Crystals that contain nitrogen: density, volume per atom and band gap

Below are the density, volume per atom and band gap of 12 crystals that contain nitrogen. The calculations used HSE06 as implemented in VASP 6.6.1. The column for mean atomic mass comes from the formula, not from the calculations.

| crystal | density (g/cm³) | mean atomic mass (u) | volume per atom (Å³) | band gap (eV) |
|---|---|---|---|---|
| SiC3N4 (Pm) | 3.38 | 15.02 | 7.4 | 2.6 |
| MgZrN2 (R-3m) | 5.25 | 35.89 | 11.4 | 2.1 |
| CuAsN2 (I-42d) | 6.20 | 41.62 | 11.1 | 1.6 |
| BaZrN2 (P4/nmm) | 5.89 | 64.14 | 18.1 | 2.1 |
| Sc3AlN4 (Cmmm) | 4.25 | 27.23 | 10.6 | 1.3 |
| Sc3GaN4 (P-43m) | 3.95 | 32.58 | 13.7 | 3.3 |
| Ca2NiN2 (I4/mmm) | 3.58 | 33.37 | 15.5 | 2.5 |
| Sc3InN4 (Cmmm) | 5.44 | 38.21 | 11.7 | 1.9 |
| AsNO (Cc) | 3.82 | 34.98 | 15.2 | 4.2 |
| Sc5GaN6 (C2/m) | 4.73 | 31.55 | 11.1 | 1.5 |
| ZrN (rock salt) | 7.36 | 52.62 | 11.9 | 0.0 |
| Sn3N4 (P6_3/m) | 5.92 | 58.88 | 16.5 | 1.5 |

The volume per atom ranges from 7.4 Å³ for SiC3N4 to 18.1 Å³ for BaZrN2. The mean atomic mass and the volume per atom tend to rise together: a higher mean atomic mass usually comes with a larger volume per atom. CuAsN2 and Sc3GaN4 go against this tendency. CuAsN2 has the higher mean atomic mass (41.62 u against 32.58 u), yet its volume per atom is smaller: 11.1 Å³ against 13.7 Å³.